Below are the density of states near the Fermi level and distance to the site's neighbours of 6 point defects in crystals that contain phosphorus. All values were calculated with PBE using VASP 6.6.1.

| crystal | crystal structure | defect | DOS within 0.4 eV of the Fermi level (states/eV per atom) | mean distance to neighbours (Å) |
|---|---|---|---|---|
| Cr3P | I-4 | 8.33% Co | 1.026 | 2.651 |
| CuSi2P3 | P3m1 | Se-doped, cell of 24 atoms | 0.387 | 2.555 |
| CaCuP | P6_3/mmc | 25% Cd | 0.248 | 2.530 |
| InBP2 | R3m | S-doped, −1% biaxial strain in the (0001) plane, cell of 28 atoms | 0.164 | 2.451 |
| Ga2PN | P3m1 | 25% S, −2% biaxial strain in the (0001) plane | 0.132 | 2.397 |
| InB3Sb2P2 | Pm | 12.5% Se | 0.254 | 2.016 |

On the whole, the distance to the site's neighbours follows the density of states near the Fermi level upward, although some crystals may not fit the trend. A case that breaks the pattern is InB3Sb2P2 with 12.5% Se next to S-doped InBP2. Its density of states near the Fermi level is higher, 0.254 states/eV per atom compared with 0.164 states/eV per atom, and still its distance to the site's neighbours is smaller, 2.016 Å compared with 2.451 Å. None of the other crystals reaches the distance to the site's neighbours of Cr3P with 8.33% Co, which is 2.651 Å, and none goes below that of InB3Sb2P2 with 12.5% Se, which is 2.016 Å.